The table lists shear modulus, entropy at 298 K and mean nearest-neighbour distance for 17 crystals of space group Pm-3m, calculated with PBEsol in VASP 6.6.1.

| crystal | shear modulus (GPa) | entropy at 298 K (J/(K·mol of atoms)) | mean nearest-neighbour distance (Å) |
|---|---|---|---|
| Zr3HfN4 | 164.7 | 19.6 | 2.2694 |
| ScIn3N4 | 108.7 | 22.7 | 2.3068 |
| Zr3HfC4 | 175.9 | 17.1 | 2.3274 |
| Y3AlC | 65.6 | 31.0 | 2.6192 |
| Mg8SiGe3 | 43.2 | 28.7 | 2.7460 |
| Ca3MgS4 | 43.3 | 29.0 | 2.7723 |
| Rb3KF4 | 15.3 | 39.1 | 2.7731 |
| LaY3S4 | 44.8 | 30.9 | 2.7788 |
| Ag4Br3Cl | 9.9 | 51.2 | 2.8105 |
| Ca4SeS3 | 39.8 | 29.8 | 2.8507 |
| Y4SbP3 | 53.9 | 31.0 | 2.8737 |
| La4SeS3 | 42.0 | 34.8 | 2.9304 |
| BaCa3S4 | 34.9 | 33.0 | 2.9335 |
| SrPb3Se4 | 27.2 | 48.8 | 3.0673 |
| Na4I3Br | 9.8 | 48.4 | 3.1464 |
| K8SeS3 | 9.7 | 40.7 | 3.2001 |
| Rb3KCl4 | 8.7 | 46.4 | 3.2404 |

The largest mean nearest-neighbour distance in the table belongs to Rb3KCl4 (3.2404 Å), the smallest to Zr3HfN4 (2.2694 Å). As a rule, though not without exceptions, the mean nearest-neighbour distance is smaller for crystals whose shear modulus is higher. The comparison of Y4SbP3 with Rb3KF4 runs against the tendency: the shear modulus of Y4SbP3 is higher (53.9 GPa against 15.3 GPa), whereas its mean nearest-neighbour distance is larger (2.8737 Å against 2.7731 Å).